This table contains calculated values of maximum atomic spin moment and formation energy for 12 crystals that contain tin. The calculations used PBE and were carried out in VASP. Mean atomic masses are obtained from the formulas, not from the calculations.

```
crystal     structure  mean atomic mass (u)  max. spin moment of an atom (μB)  formation energy (eV/atom)
MnAlNiSn        F-43m                 64.83                              3.35                        0.13
Mn3InSn          Pnma                 79.67                              3.00                        0.16
Mn3SnAs          R-3m                 71.69                              2.74                        0.28
Mn5Ge2Sn         Pbam                 67.33                              2.62                        0.07
LaFeCu4Sn        Pnma                 81.09                              2.61                       -0.15
GaFeSn           Cmce                 81.43                              2.16                        0.12
SrCo3Ni2Sn   P6_3/mmc                 71.50                              1.41                        0.00
BaSrReSnO6       P3m1                 62.59                              0.66                       -1.93
Co3Sn2SeS         R3m                 75.04                              0.35                       -0.28
IrSnO4           Cmmm                 62.49                              0.32                       -1.13
V2GaSn2          Cmce                 81.81                              0.00                       -0.12
V5Ga2Sn          Fmmm                 64.11                              0.00                       -0.12
```

Of the crystals in the table, 4 contain manganese. Their mean maximum atomic spin moment is 2.93 μB, compared with 0.94 μB for the others. On the whole, formation energy follows maximum atomic spin moment. Entries with a larger maximum atomic spin moment mostly show a higher formation energy. The tendency does not hold for BaSrReSnO6 compared with V2GaSn2. Although the maximum atomic spin moment of BaSrReSnO6 is larger (0.66 μB against 0.00 μB), its formation energy, -1.93 eV/atom, is lower than the -0.12 eV/atom of V2GaSn2.